Crystals of three elements and their calculated volume per atom, density and minimum direct gap

This table holds calculated values of the volume per atom, density and minimum direct gap for 7 crystals of three elements, obtained with PBEsol in VASP.

| crystal | volume per atom (Å³) | density (g/cm³) | minimum direct gap (eV) |
|---|---|---|---|
| Ga2AsN (Cm) | 16.33 | 5.805 | 0.4 |
| Ti3SiO8 (R-3) | 8.95 | 4.634 | 2.0 |
| ZrHfS4 (I-4m2) | 22.74 | 4.843 | 0.6 |
| TiGeO4 (R-3m) | 22.60 | 2.259 | 4.1 |
| TaPO5 (P4/nmm) | 11.90 | 5.821 | 4.2 |
| ZnHgS2 (Cm) | 22.19 | 6.176 | 0.5 |
| GaSbSe3 (Cc) | 26.74 | 5.321 | 0.8 |

The volume per atom ranges from 8.95 Å³ for Ti3SiO8 to 26.74 Å³ for GaSbSe3. Comparing the minimum direct gap with the volume per atom, we see no consistent pattern in this table. The mean volume per atom is 14.48 Å³ among the 3 crystals that contain oxygen and 22.00 Å³ among the others.